Computed density of states near the Fermi level, volume per atom and bulk modulus for a set of crystals that contain titanium

The table below lists the density of states near the Fermi level, volume per atom and bulk modulus of 11 crystals that contain titanium. All values were calculated with r2SCAN in the unnamed plane-wave code.

| crystal | DOS within 0.2 eV of the Fermi level (states/eV per atom) | volume per atom (Å³) | bulk modulus (GPa) |
|---|---|---|---|
| TiGa2Ag (I-4m2) | 0.662 | 16.25 | 109.8 |
| TiRuGe (P4/nmm) | 0.386 | 16.12 | 146.2 |
| HfTi3C4 (P4/mmm) | 0.137 | 10.79 | 252.4 |
| TiCo (CsCl type) | 0.597 | 13.33 | 160.8 |
| TiWN (I4_1md) | 0.492 | 11.89 | 277.5 |
| Ti3AlN4 (R-3m) | 0.369 | 9.22 | 286.6 |
| HfTiC2 (P4/mmm) | 0.128 | 11.40 | 247.1 |
| Ti3Co4Ag (R-3m) | 0.755 | 12.83 | 191.6 |
| Ti4W5 (P-3m1) | 1.176 | 16.01 | 197.5 |
| TiW2 (I4/mmm) | 0.933 | 15.92 | 221.9 |
| Ti2NbCN2 (P3m1) | 0.375 | 10.11 | 293.7 |

- Of the crystals in the table, TiGa2Ag has the largest volume per atom, at 16.25 Å³, and Ti3AlN4 has the smallest, at 9.22 Å³.
- The bulk modulus and the volume per atom mostly move in opposite directions. A crystal with a higher bulk modulus usually has a smaller volume per atom.
- Comparing Ti4W5 with TiCo shows an exception. The bulk modulus of Ti4W5 is higher (197.5 GPa against 160.8 GPa), while its volume per atom is larger (16.01 Å³ against 13.33 Å³).
- Of the crystals in the table, 3 contain nitrogen. Their mean volume per atom is 10.41 Å³, while the remaining crystals average 14.08 Å³.